Below are 20 crystals that contain aluminium, each with its mean nearest-neighbour distance, band gap and formation energy as calculated with r2SCAN+D3(BJ) in the unnamed code.

| crystal | structure | mean nearest-neighbour distance (Å) | band gap (eV) | formation energy (eV/atom) |
|---|---|---|---|---|
| AlGa2InO6 | Cm | 1.8718 | 3.0 | -2.236 |
| GaAlP2 | I-42d | 2.3561 | 1.9 | -0.622 |
| AlAgO2 | P3m1 | 1.9678 | 1.8 | -2.149 |
| AlCuTe2 | I-42d | 2.5806 | 1.8 | -0.388 |
| Sc2AlInN4 | Cm | 2.1517 | 1.7 | -1.404 |
| Al2GaAg3O6 | C2/m | 1.9660 | 1.7 | -1.949 |
| Al2AsP | P-4m2 | 2.3916 | 1.6 | -0.660 |
| AlAgSe2 | P3m1 | 2.5346 | 1.5 | -0.642 |
| AlGa2Ag3O6 | C2/m | 1.9730 | 1.4 | -1.695 |
| Al5GaTl6Se9S3 | P31m | 2.5399 | 0.9 | -0.506 |
| AlAgTe2 | P3m1 | 2.7428 | 0.2 | -0.277 |
| AlGaB10As2N10 | P1 | 1.5303 | 0.0 | -0.959 |
| Al2PN | Ima2 | 2.0275 | 0.0 | -0.845 |
| AlB5PN5 | P3m1 | 1.6218 | 0.0 | -0.559 |
| Ti2AlO5 | Cmcm | 1.8833 | 0.0 | -3.266 |
| TiAl5 | R32 | 2.7364 | 0.0 | -0.215 |
| Al3B5N8 | P3m1 | 1.6235 | 0.0 | -0.631 |
| HfAl2 | P6_3/mmc | 2.7285 | 0.0 | -0.526 |
| Ta2Al5Pt | P4/mmm | 2.7188 | 0.0 | -0.321 |
| Al2In2As3N | Amm2 | 2.2572 | 0.0 | -0.379 |

The formation energy ranges from -3.266 eV/atom for Ti2AlO5 up to -0.215 eV/atom for TiAl5. Crystals with a larger mean nearest-neighbour distance mostly have a higher formation energy too. Compare Sc2AlInN4 and AlB5PN5. The mean nearest-neighbour distance of Sc2AlInN4 is larger, 2.1517 Å against 1.6218 Å, but its formation energy is lower: -1.404 eV/atom against -0.559 eV/atom. The 5 crystals that contain oxygen have a mean formation energy of -2.259 eV/atom. The others average -0.596 eV/atom.